## Density, c-axis Drude plasma energy and density of states near the Fermi level of crystals of space group P-3m1

We calculated the density, c-axis Drude plasma energy and density of states near the Fermi level of 7 crystals of space group P-3m1. The method was PBE. The calculations ran in VASP. Unlike the other values, the mean atomic mass is fixed by the formula.

| crystal | density (g/cm³) | c-axis Drude plasma energy (eV) | DOS within 0.2 eV of the Fermi level (states/eV per atom) | mean atomic mass (u) |
|---|---|---|---|---|
| Al3Co | 4.044 | 5.67 | 0.5 | 35.0 |
| ZrTi2N3 | 6.064 | 7.11 | 0.4 | 38.2 |
| Zr2TiC3 | 6.080 | 3.40 | 0.2 | 44.4 |
| Al3NiRu2 | 7.258 | 4.45 | 0.2 | 57.0 |
| Al3RhRu2 | 7.912 | 5.40 | 0.5 | 64.3 |
| Al2CuRu3 | 8.704 | 4.08 | 1.1 | 70.1 |
| Pt2Ge3 | 10.984 | 5.68 | 0.5 | 121.6 |

For these crystals, knowing the density of states near the Fermi level does not help to guess the c-axis Drude plasma energy. ZrTi2N3 has the highest c-axis Drude plasma energy, with 7.11 eV. Zr2TiC3 has the lowest, with 3.40 eV.